## Computed band gap and effective electron mass in crystals that contain calcium

We calculated the band gap and effective electron mass of 10 crystals that contain calcium with TASK in VASP 6.6.1 and give the results in the table. All structures used here come from an earlier relaxation with HSE06. The column for mean atomic mass is taken from the formula alone.

```
crystal              band gap (eV)  mean atomic mass (u)  electron mass (mₑ)
CaF2 (fluorite)              10.46                  26.0                2.22
Ca6SeS5 (P-62m)               3.94                  40.0                0.55
Ca2GeO4 (I4/mmm)              4.98                  31.0                0.49
CaMg2S3 (P-3m1)               4.09                  30.8                0.49
CaMg2Se3 (P-3m1)              3.81                  54.3                0.47
Ca2Pb2BiSbS (I4mm)            1.24                 122.5                0.41
BaCa2PbBiSbS (I4mm)           1.11                 112.5                0.40
Ba2Ca2BiSbS (I4mm)            1.66                 102.5                0.31
CaInAgSe3 (Cm)                1.46                  83.3                0.29
CaAg2S2 (P-3m1)               1.98                  64.0                0.26
```

No crystal here has an effective electron mass above that of CaF2, which is 2.22 mₑ, and none has one below that of CaAg2S2, which is 0.26 mₑ. In most cases a crystal whose effective electron mass is larger than another's also has a band gap that is larger. Ca2Pb2BiSbS and CaAg2S2 go the other way. Although the effective electron mass of Ca2Pb2BiSbS is larger (0.41 mₑ versus 0.26 mₑ), its band gap of 1.24 eV is smaller than the 1.98 eV found for CaAg2S2. A further case is BaCa2PbBiSbS compared with CaInAgSe3. Although BaCa2PbBiSbS has the larger effective electron mass of the two, at 0.40 mₑ against 0.29 mₑ, it shows the smaller band gap, 1.11 eV against 1.46 eV. A calculation of this type cannot show that a crystal can be made. Several of the crystals here are so far only on paper.